### A computational survey of net spin moment per atom and density of states near the Fermi level in films that contain copper

For 16 films that contain copper, the table lists the net spin moment per atom and density of states near the Fermi level as computed with PBE. I ran all calculations in FLEUR MaX-R8.1. Before these calculations, I relaxed the crystal structures with a different method, PBEsol.

```
crystal         crystal structure                     film  net moment per atom (μB)  DOS within 0.2 eV of the Fermi level (states/eV per atom)
CuRu3(111)             Cu3Au type                    6.5 Å                       0.1                                                      1.575
Ni3Cu(111)                      –   8 Å, Cu at the surface                       0.4                                                      1.300
Ni2Cu2Rh(001)                   –  12 Å, Rh at the surface                       0.2                                                      1.192
Co3Cu(001)                      –   8 Å, Cu at the surface                       1.2                                                      1.101
NiCu(10-10)                  R-3m                    5.7 Å                       0.2                                                      1.052
Co3Cu2(001)                     –   9 Å, Cu at the surface                       1.0                                                      0.986
Co4CuPd(110)                    –   7 Å, Cu at the surface                       1.2                                                      0.911
TiCu2Au(110)               P4/mmm                    8.9 Å                       0.1                                                      0.886
CoCu2(001)                 I4/mmm                   16.5 Å                       0.5                                                      0.831
Fe3Ni5Cu2(110)                  –   9 Å, Cu at the surface                       1.1                                                      0.804
CoCu4(100)                   C2/m                   14.6 Å                       0.3                                                      0.761
CoCuSi(110)                     –   8 Å, Cu at the surface                       0.1                                                      0.732
Co2Cu5(0001)                    –  14 Å, Co at the surface                       0.5                                                      0.730
Al2CoCu(110)               P4/mmm                    4.0 Å                       0.2                                                      0.648
TiAlCuIr(110)                   –   8 Å, Ti at the surface                       0.0                                                      0.621
CoCu(0001)                      –   8 Å, Cu at the surface                       0.8                                                      0.531
```

No consistent trend links the density of states near the Fermi level to the net spin moment per atom among these crystals.